The substitution energy and distance to the site's neighbours of selenium-doped crystals that contain bromine

Using PET-OMat-S in UPET, we calculated the substitution energy and distance to the site's neighbours of 8 selenium-doped crystals that contain bromine, and the results are collected in the table below.

```
crystal	crystal structure	defect	substitution energy (eV)	mean distance to neighbours (Å)
LiBrO4	–	Se-doped, sheet, cell of 24 atoms	-2.9	1.67
YBe2BrN2	P-6m2	Se-doped, cell of 24 atoms	0.7	2.25
MoAsBr	–	Se-doped, sheet, cell of 36 atoms	-0.6	2.51
Li4BrCl3	Cmmm	Se-doped, cell of 32 atoms	2.4	2.57
Ca2CuBr2O2	–	Se-doped, sheet, cell of 28 atoms	2.0	2.88
Na6BrClO2	Fm-3m	Se-doped, cell of 40 atoms	1.3	3.11
RbSn2AsBr2	P-6m2	Se-doped, cell of 24 atoms	1.0	3.29
Cs2IBr	I4/mmm	Se-doped, −0.8% biaxial strain in the (001) plane, cell of 32 atoms	2.5	3.80
```

- On the whole, crystals with a larger distance to the site's neighbours also have a higher substitution energy, though the rule is not strict.
- One pair that breaks the pattern is Se-doped RbSn2AsBr2 and Se-doped Li4BrCl3. Although Se-doped RbSn2AsBr2 has a larger distance to the site's neighbours (3.29 Å, compared with 2.57 Å for Se-doped Li4BrCl3), its substitution energy is lower (1.0 eV, compared with 2.4 eV).
- For distance to the site's neighbours, Se-doped Cs2IBr sits at the upper end of the table with 3.80 Å and Se-doped LiBrO4 at the lower end with 1.67 Å.

Each defect carries no charge, and its energy assumes that atoms are exchanged with the pure elements.